Crystals that contain iron: volumes per atom

Here are 10 crystals that contain iron together with their volumes per atom. These values are calculated, not measured: the method is SevenNet-0, and the program is SevenNet. The mean atomic mass is not a result of the calculations. It follows directly from the chemical formula. As always with such calculations, they do not show whether all of these crystals can be made, and some have only been studied on paper.

```
crystal        structure  mean atomic mass (u)  volume per atom (Å³)
Fe6Ge2B            P-62m                    55                11.173
VFeCoNi             Pmmm                    56                11.268
Fe2CoNi4Pt          Pmmm                    75                11.717
Fe3Co2Pt           P-3m1                    80                12.275
Ti4V4Mn4Fe3Co       I4mm                    53                12.316
MnFe2Pt             P3m1                    90                12.850
BiFeO3               R3c                    63                12.939
Ga2FePt           P4/mmm                    98                13.786
Zr2Fe3Ge        P6_3/mmc                    70                14.973
Rb2LiFeF6          P-3m1                    35                16.357
```

Reading down the volume per atom column, Rb2LiFeF6 has the largest value at 16.357 Å³, and Fe6Ge2B has the smallest at 11.173 Å³. There is no obvious tendency linking mean atomic mass and volume per atom among these crystals. The mean volume per atom is 11.894 Å³ for the 4 crystals that contain cobalt and 13.680 Å³ for those that do not.